The table lists the elastic constant C12 and mean nearest-neighbour distance of 13 crystals that contain magnesium, calculated with SevenNet-0 in SevenNet.

| crystal | C12 (GPa) | mean nearest-neighbour distance (Å) |
|---|---|---|
| MgZnCd2S4 (R3m) | 41 | 2.45 |
| Mg2ZrTiO6 (R3) | 119 | 2.01 |
| SrLi2MgP2O8 (P-3) | 63 | 1.74 |
| MgZnGa4N4F4 (F-43m) | 103 | 1.98 |
| MgRuBiP (R3m) | 51 | 2.51 |
| MgTiO3 (R32) | 126 | 1.99 |
| MgMnO2 (P3m1) | 68 | 2.03 |
| Mg2GaAgS4 (I-42m) | 46 | 2.39 |
| MgZn2CdO4 (P3m1) | 91 | 2.02 |
| MgZn3Se4 (Pm-3m) | 51 | 2.71 |
| MgZn2CuO4 (P-42m) | 119 | 1.99 |
| Cs3MgBr5 (I4/mcm) | 7 | 3.05 |
| Mg3HgSe2S2 (P3m1) | 40 | 2.52 |

The calculated elastic constant C12 was highest for MgTiO3 (126 GPa) and lowest for Cs3MgBr5 (7 GPa). Crystals with a larger mean nearest-neighbour distance mostly had a lower elastic constant C12. Mg2ZrTiO6 was an exception when compared with SrLi2MgP2O8. Its mean nearest-neighbour distance was larger, 2.01 Å against 1.74 Å, and yet its elastic constant C12 was higher, 119 GPa against 63 GPa. The mean elastic constant C12 was 98 GPa for the 6 crystals that contain oxygen, and 48 GPa for the rest. The mean nearest-neighbour distance of Mg2ZrTiO6 (2.01 Å) was close to that of MgMnO2 (2.03 Å). Their elastic constant C12, however, was clearly different, at 119 GPa and 68 GPa.